Below you'll find 11 crystals of three elements with their minimum direct gaps. These are calculated values. The method was SCAN, run in GPAW. The geometries come from an earlier relaxation with PBE. That is not the method behind the values here. The mean atomic mass is simply taken from the composition.

```
crystal          structure  mean atomic mass (u)  minimum direct gap (eV)
K3ScI6               Fm-3m                    92                    2.745
Ti2GeO6                 C2                    29                    4.249
ZrHfO4               P-4m2                    56                    4.923
AlInO3                R-3c                    38                    2.508
SrTiO3                P4mm                    37                    2.857
Cs3BrCl2              Immm                    92                    4.950
K2PtCl4             P4/mmm                    59                    2.257
Cs3ScI6              Fm-3m                   121                    2.872
BaZrO3    cubic perovskite                    55                    3.929
LiInTe2              I-42d                    94                    1.693
ZnGeN2                R-3m                    42                    1.266
```

Cs3BrCl2 has the largest minimum direct gap in the table, at 4.950 eV. ZnGeN2 has the smallest, at 1.266 eV. Sorting by mean atomic mass doesn't bring the minimum direct gap into any clear order.